For 10 crystals that contain tungsten I computed the band gaps with optB88-vdW in CP2K, and the results are collected in the table below. The geometries used here come from an earlier relaxation with PBE+D3(BJ). The mean atomic mass does not depend on the calculations at all, as it is fixed by the formula.

| crystal | mean atomic mass (u) | band gap (eV) |
|---|---|---|
| NbWSeS3 (C2/m) | 75.3 | 0.00 |
| WS2 (R3m) | 82.7 | 0.90 |
| NbWSe2S2 (P3m1) | 83.1 | 0.00 |
| WMoSe2S2 (Cm) | 83.6 | 0.86 |
| NbWMo2Se8 (Pmm2) | 91.7 | 0.00 |
| W2TeS3 (P3m1) | 98.6 | 0.41 |
| WMoTe2S2 (Pm) | 99.9 | 0.00 |
| TaW2SnSe8 (Pmm2) | 108.3 | 0.00 |
| W2TeSe3 (Pmm2) | 122.0 | 0.82 |
| W3MoTe4Se4 (Pmm2) | 122.8 | 0.68 |

Splitting the table, the 3 crystals that contain niobium come to a mean band gap of 0.00 eV, and the others to 0.52 eV. The mean atomic mass does not follow the band gap in any clear way in this set.